**Calculated mean nearest-neighbour distance and formation energy of crystals of three elements**

Listed here are 9 crystals of three elements with their mean nearest-neighbour distance and formation energy. The values were calculated with SevenNet-l3i5, using SevenNet. Mean atomic masses are derived from the formulae, not from the calculations.

```
crystal                mean nearest-neighbour distance (Å)  formation energy (eV/atom)  mean atomic mass (u)
MgZn2Au3 (P-3m1)                                    2.7558                       -0.36                   124
SbPO5 (C2/c)                                        1.6608                       -1.76                    33
HfTa5N6 (P-62m)                                     2.1197                       -1.25                    97
CsAlS2 (C2/c)                                       2.6324                       -1.36                    56
Ti4Ni3P8 (P-4m2)                                    2.3595                       -0.85                    41
ScAuSn (half-Heusler)                               2.8237                       -0.76                   120
Gd2SeS (R-3m)                                       2.8266                       -1.98                   106
FePtSb (P-62m)                                      2.6017                        0.02                   124
HfSi2O6 (C222)                                      1.6631                       -2.96                    37
```

No crystal in the table exceeds the formation energy of FePtSb, which is 0.02 eV/atom, and none falls below that of HfSi2O6, which is -2.96 eV/atom. On the whole, the mean atomic mass is higher where the formation energy is higher. The tendency does not hold for Ti4Ni3P8 and Gd2SeS. With a formation energy of -0.85 eV/atom, Ti4Ni3P8 exceeds Gd2SeS (-1.98 eV/atom), while its mean atomic mass of 41 u is lower than the 106 u of Gd2SeS.